Computed density of states near the Fermi level, maximum shift of a host atom, defect formation energy and outward shift of the neighbours, point defects in crystals that contain silicon

Calculations with LDA in the unnamed code gave the density of states near the Fermi level, maximum shift of a host atom, defect formation energy and outward shift of the neighbours of the 10 point defects in crystals that contain silicon in this table.

```
crystal,crystal structure,defect,DOS within 0.4 eV of the Fermi level (states/eV per atom),max. shift of a host atom (Å),defect formation energy (eV),mean outward shift of neighbours (Å)
Hf3Ni2Si3,Cmcm,"Hf vacancy (16-fold site), cell of 47 atoms",0.5,0.1,4.1,-0.02
Si3Ge4Sn,P3m1,"Si vacancy (site 3 of 3), cell of 31 atoms",0.2,0.5,2.4,-0.26
Co3PdSi8,Cmmm,"Si vacancy (next to 4 Co and 6 Si), cell of 23 atoms",0.4,0.1,2.7,-0.01
LaNiSi,I4_1md,"Si vacancy, cell of 29 atoms",0.8,0.3,2.6,0.24
Pd2Si,P-62m,"Pd vacancy (4-fold site), cell of 26 atoms",0.2,0.2,1.7,-0.07
Si2Pb3C,I-4m2,"Pb vacancy (next to 4 Si), cell of 29 atoms",0.3,1.2,-0.2,-1.09
Si3Ge3Sn2C2,R3m,"Sn vacancy (4-fold site), cell of 29 atoms",0.2,0.6,-0.7,0.13
YIr2Si2,I4/mmm,"Y vacancy, cell of 24 atoms",0.3,0.0,4.6,0.00
WSi2,I4/mmm,"W vacancy, cell of 26 atoms",0.2,0.0,3.4,-0.03
Pt2SiGe,Pmc2_1,"Si-on-Pt antisite (next to 2 Ge, 4 Pt and 4 Si), cell of 32 atoms",0.3,0.3,2.7,0.02
```

Where the maximum shift of a host atom is larger, the defect formation energy tends to be lower. The Si vacancy in LaNiSi breaks this tendency: its maximum shift of a host atom is larger than that of the Pd vacancy in Pd2Si (0.3 Å against 0.2 Å), yet its defect formation energy is higher (2.6 eV against 1.7 eV). The highest defect formation energy belongs to the Y vacancy in YIr2Si2, at 4.6 eV, and the lowest defect formation energy to the Sn vacancy in Si3Ge3Sn2C2, at −0.7 eV.